The table below gives the calculated electron affinity and mean nearest-neighbour distance of 8 films that contain phosphorus, obtained with r2SCAN+D3(BJ)-ATM in the unnamed plane-wave code.

| crystal | crystal structure | film | electron affinity (eV) | mean nearest-neighbour distance (Å) |
|---|---|---|---|---|
| BP(11-20) | R-3m | 6.4 Å | 4.784 | 1.800 |
| ZnAlPS(11-20) | R3m | 17.2 Å | 3.818 | 2.300 |
| Al6As5P(10-10) | P31m | 12.1 Å | 3.721 | 2.400 |
| SrCaZn4P4(010) | C2/m | 6.0 Å | 3.115 | 2.482 |
| Nb2AsP(010) | Pc | 19.1 Å | 3.997 | 2.530 |
| Sr2ZnAsP(110) | Cmc2_1 | 4.1 Å | 1.807 | 2.575 |
| La5As4P(010) | Immm | 6.1 Å | 3.371 | 2.959 |
| BaNaP(10-10) | P-62m | 20.4 Å | 1.467 | 3.060 |

Crystals with a larger mean nearest-neighbour distance tend to have a smaller electron affinity. Not every pair fits. Nb2AsP(010) has a mean nearest-neighbour distance of 2.530 Å and Al6As5P(10-10) one of 2.400 Å, yet the electron affinity of Nb2AsP(010) (3.997 eV) is larger than that of Al6As5P(10-10) (3.721 eV). BP(11-20) has the largest electron affinity in the table (4.784 eV), and BaNaP(10-10) the smallest electron affinity (1.467 eV).